The table lists the density of states near the Fermi level, elastic constant C33, elastic constant C12 and longitudinal speed of sound of 9 crystals of space group P4mm, calculated with PBEsol in VASP.

| crystal | DOS within 0.2 eV of the Fermi level (states/eV per atom) | C33 (GPa) | C12 (GPa) | longitudinal speed of sound (km/s) |
|---|---|---|---|---|
| Ta2Si3Ge | 0.27 | 408.66 | 155 | 6.188 |
| ReMoO6 | 0.17 | 343.40 | 234 | 7.848 |
| Nb2Si2CN | 0.33 | 338.89 | 172 | 8.035 |
| AlGaNiPd | 0.37 | 201.15 | 150 | 5.379 |
| AlGaAu | 0.28 | 193.69 | 79 | 3.812 |
| ZrTiS2 | 0.77 | 169.64 | 131 | 6.165 |
| Al3NiAgIr | 0.26 | 165.88 | 103 | 5.314 |
| Ti2Al3Co | 0.81 | 140.79 | 85 | 6.460 |
| NaScCdHg | 0.74 | 49.74 | 36 | 3.018 |

The longitudinal speed of sound and the elastic constant C12 broadly move together: crystals with a higher longitudinal speed of sound generally have a higher elastic constant C12. Compare Ti2Al3Co with AlGaNiPd: the longitudinal speed of sound is 6.460 km/s against 5.379 km/s, so higher for Ti2Al3Co, while the elastic constant C12 of Ti2Al3Co is lower, 85 GPa against 150 GPa. Values of longitudinal speed of sound range from 3.018 km/s for NaScCdHg to 8.035 km/s for Nb2Si2CN.